Computed density and band gap for crystals that contain sulfur

For 8 crystals that contain sulfur, the density and band gap given here were obtained from PBE calculations carried out with SIESTA. Calculations with PBE usually give band gaps that are smaller than measured.

```
crystal            density (g/cm³)  band gap (eV)
Zn2SeS (P6_3mc)                4.5          1.480
InCdS2Br (C2/m)                4.9          1.401
Zn2TeS (P-4m2)                 4.9          1.113
La4P3S (Pm-3m)                 5.2          0.000
CaW2PbS6 (P4/mmm)              6.2          0.000
Ni3Sn2S2 (R-3m)                6.8          0.000
CoPd3Te2S2 (P3m1)              7.8          0.000
Pt3S4 (Fd-3m)                  9.3          0.000
```

The density is highest for Pt3S4, at 9.3 g/cm³, and lowest for Zn2SeS, at 4.5 g/cm³. The band gap and the density tend to move in opposite directions: where the band gap is larger, the density is mostly lower.